### Calculated volume per atom and density for crystals of two elements

I ran PBE calculations in VASP on 10 crystals of two elements, and the table below collects their volume per atom and density. Mean atomic masses come from the chemical formulas and are not part of the computed results.

```
crystal               mean atomic mass (u)  volume per atom (Å³)  density (g/cm³)
RbPt3 (P6_3/mmc)                       168                 27.83            10.01
ScSi8 (P6/mmm)                          30                 17.57             2.83
Y5F (I4/m)                              77                 27.18             4.72
Na2Ta (P6/mmm)                          76                 21.86             5.75
Mo3H (P6mm)                             72                 15.00             7.99
InB5 (P6/mmm)                           28                 10.96             4.26
Cu3Pt (Cu3Au type)                      96                 12.95            12.37
SrMo (P3_221)                           92                 25.77             5.91
Rb2Ir (antifluorite)                   121                 43.49             4.62
LuTa2 (cubic Laves)                    179                 21.86            13.59
```

On the whole, the mean atomic mass follows the density: a higher density mostly comes with a higher mean atomic mass. Compare Mo3H with Rb2Ir: Mo3H has the higher density (7.99 g/cm³ versus 4.62 g/cm³), but a mean atomic mass (72 u) that is lower than that of Rb2Ir (121 u). I find Rb2Ir less dense than Mo3H even though its atoms are heavier. They occupy more room (43.49 Å³ versus 15.00 Å³ per atom), and since density is mass per volume, that is what makes the difference.